Calculated with LDA in Quantum ESPRESSO, the band gap and electron affinity of 8 films with (11-20) faces are collected in the table below.

```
crystal          crystal structure             film  band gap (eV)  electron affinity (eV)
GaAl3As4(11-20)                R3m            6.0 Å            0.2                     5.2
ZnCdO2(11-20)                  R3m            5.0 Å            1.0                     4.9
Ga3SbP2(11-20)                P3m1            4.0 Å            1.5                     4.0
MgZnO2(11-20)                  R3m            4.8 Å            2.0                     3.8
GaAlN2(11-20)                 P3m1            7.8 Å            2.2                     3.7
Si3Ge(11-20)                  P3m1  7.7 Å, H-capped            1.5                     3.4
LaYO3(11-20)                 P-3m1            7.5 Å            2.7                     1.6
RbScO2(11-20)                 R-3m            6.4 Å            2.7                     1.4
```

- Electron affinity and band gap tend to move in opposite directions here, with some exceptions.
- Against the tendency, MgZnO2(11-20) shows a larger electron affinity than Si3Ge(11-20) (3.8 eV vs. 3.4 eV), while its band gap is larger (2.0 eV vs. 1.5 eV).
- Averaged over the 3 crystals that contain gallium, the electron affinity is 4.3 eV, against 3.0 eV for the rest.